# Computed electron affinity and minimum direct gap across films that contain tellurium

For 8 films that contain tellurium, the electron affinity and minimum direct gap were calculated in CP2K 2026.2 at the optB88-vdW level and are listed below. Before these calculations, all structures were relaxed using PBEsol.

```
crystal,crystal structure,film,electron affinity (eV),minimum direct gap (eV)
TlBiTeSe(11-20),R3m,6.6 Å,4.301,0.352
HfTeO(11-20),P3m1,3.5 Å,3.878,2.124
K4TeC4S3N4(010),–,"13 Å, Te at the surface",2.088,3.576
ZnCd2Te3(010),Imm2,6.7 Å,3.578,1.632
TaAlTeO3(001),–,"10 Å, Te at the surface",4.387,0.383
AgInTe2(11-20),R-3m,4.2 Å,3.683,1.837
Zn5TeSe2S2(100),Imm2,8.0 Å,3.930,1.472
Ge2Sb2Te5(010),Cm,12.0 Å,4.184,0.371
```

As a general tendency, a larger electron affinity goes with a smaller minimum direct gap in this table. One exception: HfTeO(11-20) has the larger electron affinity (3.878 eV against 3.578 eV for ZnCd2Te3(010)), yet its minimum direct gap (2.124 eV) is larger than that of ZnCd2Te3(010) (1.632 eV). The largest electron affinity in the table belongs to TaAlTeO3(001) (4.387 eV), the smallest to K4TeC4S3N4(010) (2.088 eV).